Crystals of space group P3m1 that contain phosphorus: effective electron mass and effective hole mass

Listed are 8 crystals of space group P3m1 that contain phosphorus and their effective electron mass and effective hole mass. The calculations used GLLB-SC and were carried out in GPAW 26.7.0. Relaxation of the structures was done earlier, using PBE. The mean atomic mass is taken from the formula of each crystal. It is not a result of the calculations.

| crystal | electron mass (mₑ) | mean atomic mass (u) | hole mass (mₑ) |
|---|---|---|---|
| GaBP2 | 0.3 | 35.62 | 0.33 |
| Al2GaP3 | 0.4 | 36.10 | 0.32 |
| GaAlP2 | 0.3 | 39.66 | 0.36 |
| Al2InP3 | 0.4 | 43.62 | 0.35 |
| Al3As2P | 0.3 | 43.63 | 0.32 |
| AlGaInP3 | 0.1 | 50.74 | 0.29 |
| AlIn2P3 | 0.1 | 58.26 | 0.25 |
| Ga3As2P | 0.1 | 65.00 | 0.15 |

Among these crystals, GaAlP2 has the largest effective hole mass (0.36 mₑ) and Ga3As2P the smallest effective hole mass (0.15 mₑ). Crystals with a higher mean atomic mass tend to have a smaller effective hole mass. GaAlP2 and GaBP2 go against this. Although GaAlP2 has the higher mean atomic mass of the two (39.66 u and 35.62 u), its effective hole mass of 0.36 mₑ is larger than the 0.33 mₑ of GaBP2. Al2InP3 and Al2GaP3 also go against the tendency. Al2InP3 has the higher mean atomic mass (43.62 u against 36.10 u), yet its effective hole mass is larger than that of Al2GaP3: 0.35 mₑ against 0.32 mₑ.